The table below lists 8 crystals of space group R3m that contain silicon with their maximum zone-centre phonon frequency without LO shift, shear modulus, transverse speed of sound and bulk modulus, all calculated with SevenNet-l3i5 in SevenNet.

| crystal | max. phonon at Γ, no LO shift (cm⁻¹) | shear modulus (GPa) | transverse speed of sound (km/s) | bulk modulus (GPa) |
|---|---|---|---|---|
| Si3GeSn2C4 | 927.72 | 67.3 | 3.664 | 142.00 |
| HgSiSnO | 546.78 | 14.3 | 1.502 | 51.45 |
| ZrNbSiC | 544.88 | 81.8 | 3.649 | 169.34 |
| HfNbSiC | 542.60 | 81.3 | 3.058 | 170.54 |
| TiNbSiC | 538.49 | 68.8 | 3.521 | 157.06 |
| TaMoSiC | 489.63 | 68.0 | 2.642 | 192.35 |
| Co2Ni2RuSi10 | 439.30 | 28.1 | 2.345 | 171.70 |
| SiSn2Pb | 296.20 | 12.0 | 1.449 | 41.40 |

Crystals with a higher transverse speed of sound tend to have a higher shear modulus as well, though not in every case. One exception is Si3GeSn2C4 compared with HfNbSiC: Si3GeSn2C4 has the higher transverse speed of sound of the two (3.664 km/s against 3.058 km/s), yet its shear modulus is lower (67.3 GPa against 81.3 GPa). If we take only the 5 crystals that contain carbon, the mean shear modulus is 73.4 GPa. For the rest it is 18.1 GPa. Across the series TiNbSiC 68.8 GPa, ZrNbSiC 81.8 GPa, HfNbSiC 81.3 GPa, where a single element moves down its group, the shear modulus changes direction along the way. Of all the crystals listed, ZrNbSiC has the highest shear modulus at 81.8 GPa, while SiSn2Pb has the lowest at 12.0 GPa.